Data for films that contain indium: mean nearest-neighbour distance and ionisation energy

For each of 15 films that contain indium, the table gives the mean nearest-neighbour distance and ionisation energy as calculated with PBE in Quantum ESPRESSO 7.5.

```
crystal           crystal structure                     film  mean nearest-neighbour distance (Å)  ionisation energy (eV)
Ba4In2Te2S5(100)             P4/mbm                    4.2 Å                                 2.75                    4.56
In2SbAs(110)                      –   9 Å, As at the surface                                 2.74                    4.73
In5As3P2(11-20)                 R3m                    8.6 Å                                 2.60                    5.02
In3SbP2(100)                  I-4m2                    4.4 Å                                 2.57                    4.72
InP(11-20)                 wurtzite                    8.4 Å                                 2.54                    5.40
AlInSbAs(11-20)                 R3m                    4.4 Å                                 2.54                    5.19
AlGaInP3(11-20)                P3m1                    6.0 Å                                 2.39                    5.48
Al2InP3(100)                 Cmc2_1                   12.0 Å                                 2.38                    5.72
Ga3In2As3N2(100)               Imm2                    7.8 Å                                 2.27                    4.67
Y2Sc2InN5(110)               I4/mmm                    9.5 Å                                 2.25                    3.49
YSc2In2N5(110)                 I4mm                    7.0 Å                                 2.25                    3.84
In2O3(0001)                       –  10 Å, In at the surface                                 2.10                    6.38
ScInO3(100)                    C2/m                    5.8 Å                                 2.08                    6.53
AlIn2N3(100)                 Cmc2_1                    5.1 Å                                 1.98                    4.78
YAl2InN4(11-20)                P3m1                    5.1 Å                                 1.93                    4.16
```

No clear relation between ionisation energy and mean nearest-neighbour distance appears in this table. Mean ionisation energy: 3.83 eV for the 3 crystals that contain yttrium, 5.26 eV for the rest. The ionisation energy is highest for ScInO3(100) and lowest for Y2Sc2InN5(110), at 6.53 eV and 3.49 eV respectively. In3SbP2(100) (ionisation energy 4.72 eV) and AlIn2N3(100) (ionisation energy 4.78 eV) are nearly equal in ionisation energy but not in mean nearest-neighbour distance, which is 2.57 Å for In3SbP2(100) and 1.98 Å for AlIn2N3(100).